This table contains 7 crystals that contain titanium together with their volume per atom and formation energy, each calculated with LAK as implemented in VASP 6.6.1.

```
crystal             volume per atom (Å³)  formation energy (eV/atom)
TiTaVN3 (Imm2)                     9.955                     −1.3000
TiN (rock salt)                    9.759                     −1.8211
HfTiSi2O8 (I-4m2)                 10.350                     −3.3152
TiCrCN (P4/mmm)                    9.831                     −0.8528
TiPtGe2 (Pmn2_1)                  17.163                     −0.4403
TiWC2 (Pmm2)                      10.867                     −0.0710
ZrTiPb2O6 (P4/mmm)                13.750                     −2.7150
```

The volume per atom ranges from 9.759 Å³ for TiN to 17.163 Å³ for TiPtGe2. The volume per atom and the formation energy show no systematic relation here. For the 3 crystals that contain nitrogen, the mean volume per atom is 9.848 Å³. For the remaining crystals it is 13.033 Å³.